**A table of mean nearest-neighbour distance, formation energy and density for crystals that contain silver**

We report the mean nearest-neighbour distance, formation energy and density of 17 crystals that contain silver, calculated at the r2SCAN level with VASP.

| crystal | structure | mean nearest-neighbour distance (Å) | formation energy (eV/atom) | density (g/cm³) |
|---|---|---|---|---|
| Ag3SCl2 | Immm | 2.6305 | -0.39 | 5.8 |
| Ag3Bi2SbSe6 | P-3m1 | 2.8835 | -0.28 | 7.6 |
| InCdAgSe3 | Cm | 2.6038 | -0.59 | 5.6 |
| InAg3 | Cu3Au type | 2.9632 | -0.03 | 9.9 |
| Na2YAgBr6 | Fm-3m | 2.9978 | -1.62 | 3.5 |
| ZrNbAg2 | Amm2 | 2.7348 | 0.17 | 8.9 |
| KAgGeF6 | F-43m | 2.0102 | -2.49 | 3.7 |
| Li8Ag4Bi3Sb | P-43m | 2.8876 | -0.44 | 6.7 |
| TaAlNiAg | F-43m | 2.6907 | 0.02 | 10.4 |
| Al3Cu2Ag | P2/m | 2.6093 | -0.08 | 6.1 |
| InAgAu | R3m | 2.8759 | -0.02 | 11.9 |
| InAgAu2Sn4 | P2/m | 2.8328 | -0.01 | 9.3 |
| La2Al4Cu3Ag3 | Amm2 | 2.7041 | -0.36 | 6.7 |
| Li2AgPb | F-43m | 2.8967 | -0.30 | 7.3 |
| AgSbTeSe | I-4m2 | 2.8591 | -0.08 | 7.0 |
| In4Ag5Sn | Cm | 2.9027 | 0.02 | 8.6 |
| Al2CuAg | Pmm2 | 2.6572 | -0.05 | 6.3 |

Crystals with a higher formation energy tend to have a higher density as well. For ZrNbAg2 and InAgAu, the trend is reversed: 0.17 eV/atom against -0.02 eV/atom in formation energy, but 8.9 g/cm³ against 11.9 g/cm³ in density, so the density of ZrNbAg2 is lower. An additional deviation involves Al2CuAg and Li2AgPb. Despite a higher formation energy of -0.05 eV/atom against -0.30 eV/atom for Li2AgPb, Al2CuAg has a density of 6.3 g/cm³, which is lower than the value of 7.3 g/cm³ for Li2AgPb. The 5 crystals that contain indium have a mean density of 9.1 g/cm³, the others 6.7 g/cm³.